Table 1 gives calculated values of lattice parameters a for 18 crystals with the wurtzite structure. The calculations used TPSS and were run in VASP 6.6.1. The mean atomic mass requires no calculation beyond the formula of each crystal.

```
crystal  mean atomic mass (u)  a (Å)
CdSe                    95.69   4.39
AlSb                    74.37   4.38
InAs                    94.87   4.35
ZnTe                    96.49   4.34
SiSn                    73.40   4.27
ZnSe                    72.18   4.04
AlAs                    50.95   4.03
SiGe                    50.36   3.94
ZnS                     48.72   3.84
HfN                     96.25   3.48
MnO                     35.47   3.44
MgO                     20.15   3.31
ZnO                     40.69   3.27
GaN                     41.87   3.21
CuO                     39.77   3.12
VN                      32.47   2.99
MoN                     54.98   2.93
BeO                     12.51   2.71
```

Across the table, the lattice parameter a is largest for CdSe and smallest for BeO. The two values are 4.39 Å and 2.71 Å. In most cases, a larger lattice parameter a goes with a higher mean atomic mass. One exception concerns MnO and MoN. Of the two, MnO has the larger lattice parameter a, at 3.44 Å compared with 2.93 Å. Its mean atomic mass of 35.47 u is nevertheless lower than the 54.98 u found for MoN. The 5 crystals that contain oxygen have a mean lattice parameter a of 3.17 Å. The remaining crystals average 3.86 Å. With 3.48 Å and 3.44 Å, the lattice parameters a of HfN and MnO are close. Their mean atomic masses of 96.25 u and 35.47 u are not. In the series ZnO 3.27 Å, ZnS 3.84 Å, ZnSe 4.04 Å, ZnTe 4.34 Å, one element moves down a group while the rest stays fixed. The lattice parameter a rises at every step.